Calculations with r2SCAN+rVV10, run in the unnamed code, supply the distance to the site's neighbours and gap between filled and empty levels of the 13 nickel-doped crystals in the table.

| crystal | crystal structure | defect | mean distance to neighbours (Å) | gap between filled and empty levels (eV) |
|---|---|---|---|---|
| CdGeP2 | I-42d | Ni-doped, cell of 32 atoms | 2.1942 | 0.00 |
| Cu2ZnSnSe4 | I-4 | Ni-doped, cell of 40 atoms | 2.3419 | 0.00 |
| Ge | P6_3/mmc | Ni-doped, cell of 48 atoms | 2.2729 | 0.00 |
| SiGe | zinc blende | Ni-doped, cell of 54 atoms | 2.2977 | 0.00 |
| Li2O | Pnma | Ni-doped, cell of 48 atoms | 2.1531 | 1.66 |
| ZnSnP2 | I-42d | Ni-doped, cell of 40 atoms | 2.2312 | 0.00 |
| AlGa3P4 | P-43m | Ni-doped, cell of 32 atoms | 2.2587 | 0.05 |
| Ga4CdO7 | C2/c | Ni-doped, cell of 24 atoms | 1.8452 | 1.44 |
| GeO2 | Pbcn | Ni-doped, cell of 24 atoms | 1.8728 | 1.23 |
| MgAl2O4 | Cmcm | Ni-doped, cell of 70 atoms | 1.9569 | 1.03 |
| BaSi2 | Pnma | Ni-doped, cell of 24 atoms | 2.3776 | 0.00 |
| GaN | zinc blende | Ni-doped, cell of 32 atoms | 1.9377 | 1.17 |
| AlN | zinc blende | Ni-doped, cell of 54 atoms | 1.9373 | 1.35 |

The table shows a tendency for the distance to the site's neighbours to decrease as the gap between filled and empty levels increases. Ni-doped Li2O and Ni-doped GeO2 run against this trend: Ni-doped Li2O has the larger gap between filled and empty levels (1.66 eV against 1.23 eV), yet its distance to the site's neighbours is larger, 2.1531 Å against 1.8728 Å.